# Crystals of space group P-62m: c-axis phonon-limited resistivity at 300 K and electron–phonon coupling constant

C-axis phonon-limited resistivity at 300 K and electron–phonon coupling constant of 13 crystals of space group P-62m, from r2SCAN calculations in the unnamed plane-wave code.

| crystal | c-axis phonon-limited resistivity at 300 K (μΩ cm) | electron–phonon coupling λ |
|---|---|---|
| TaN | 11.44 | 0.115 |
| AlCu5 | 3.04 | 0.204 |
| Ni2Ge | 13.09 | 0.242 |
| Zr3Al3Cu2Pt | 27.67 | 0.260 |
| ScNiGe | 17.92 | 0.286 |
| ScHf5 | 38.60 | 0.312 |
| NbMoSi | 40.84 | 0.316 |
| Cu2Si | 17.73 | 0.334 |
| ScRuGe | 27.04 | 0.375 |
| Zr3Al3Cu2Rh | 38.44 | 0.453 |
| Pt5Mo | 93.22 | 0.654 |
| TiIrSi | 86.80 | 0.712 |
| PtRu2 | 22.49 | 0.746 |

Pt5Mo has the highest c-axis phonon-limited resistivity at 300 K (93.22 μΩ cm), and AlCu5 has the lowest c-axis phonon-limited resistivity at 300 K (3.04 μΩ cm). On the whole, the higher the c-axis phonon-limited resistivity at 300 K, the larger the electron–phonon coupling constant. For NbMoSi the c-axis phonon-limited resistivity at 300 K is higher than for PtRu2 (40.84 μΩ cm, 22.49 μΩ cm), but the electron–phonon coupling constant is smaller (0.316, 0.746).